Here are 13 crystals of space group R-3m together with their formation energy, maximum atomic spin moment and band gap on the k-point mesh. These values are calculated, not measured: the method is PBE+U, and the program is VASP. A gap below 0.1 eV counts as zero.

```
crystal      formation energy (eV/atom)  max. spin moment of an atom (μB)  gap on the k-point mesh (eV)
Gd3Al7Ag2                        -0.446                              7.02                          0.00
Eu2Fe12Co5                        0.111                              6.73                          0.00
EuNb3W3Sn5                       -0.022                              6.70                          0.00
Rb4MnNi3F12                      -2.743                              4.66                          4.46
Ba2MnB2O6                        -2.963                              4.63                          3.82
KMn2O3                           -1.836                              4.60                          0.20
Li3MnFe3O8                       -1.950                              4.28                          1.71
K2FeSe2O6                        -1.672                              3.76                          3.82
Rb2MnCo3F12                      -2.605                              3.33                          0.29
K2LiCr3F12                       -3.093                              2.90                          3.16
Rb4SrNi3F12                      -2.907                              1.83                          5.51
Ba4VOs2O12                       -2.493                              1.64                          0.00
Y4V3SnO14                        -3.188                              1.02                          1.48
```

Reading down the maximum atomic spin moment column, Gd3Al7Ag2 has the largest value at 7.02 μB, and Y4V3SnO14 has the smallest at 1.02 μB. There is a clear tendency here: where the maximum atomic spin moment is larger, the formation energy is usually higher too. Compare Rb4MnNi3F12 and K2FeSe2O6. Rb4MnNi3F12 has the larger maximum atomic spin moment, 4.66 μB against 3.76 μB. But its formation energy, -2.743 eV/atom, is lower than the -1.672 eV/atom of K2FeSe2O6.